The table below lists the maximum atomic spin moment and gap between filled and empty levels of 10 point defects in crystals that contain germanium, calculated with HSE06 in VASP 6.6.1. The structures were not relaxed with the method used for these calculations. They come from an earlier relaxation with PBEsol.

| crystal | crystal structure | defect | max. spin moment of an atom (μB) | gap between filled and empty levels (eV) |
|---|---|---|---|---|
| GeSnO4 | P-42_1m | 25% V | 1.00 | 3.10 |
| SiGeO4 | Cmmm | V-doped, cell of 24 atoms | 1.00 | 3.08 |
| Ge2SiN4 | Pm | 12.5% O | 0.35 | 0.69 |
| MnGeP2Se6 | – | Ge-on-P antisite, sheet, cell of 30 atoms | 4.31 | 0.40 |
| SiGe3O8 | Immm | 16.7% B | 0.37 | 0.29 |
| TiGeO4 | Cmmm | Ti vacancy, cell of 23 atoms | 0.67 | 0.17 |
| Ge3Sn3N8 | Pm | Al-doped, cell of 28 atoms | 0.44 | 0.15 |
| Ge | P6_3/mmc | Ge vacancy, cell of 35 atoms | 0.00 | 0.00 |
| Si2GeN4 | Pm | Al-doped, cell of 28 atoms | 0.26 | 0.00 |
| Si2Ge3SnN8 | R3m | Al-doped, cell of 28 atoms | 0.10 | 0.00 |

On the whole, the larger the maximum atomic spin moment, the larger the gap between filled and empty levels. The Ti vacancy in TiGeO4 goes against the trend when set beside Ge2SiN4 with 12.5% O. Its maximum atomic spin moment is larger, 0.67 μB against 0.35 μB, while its gap between filled and empty levels is smaller, 0.17 eV against 0.69 eV. If we split the table into crystals that contain oxygen and those that do not, the 4 in the first group have a mean gap between filled and empty levels of 1.66 eV and the rest a mean of 0.21 eV.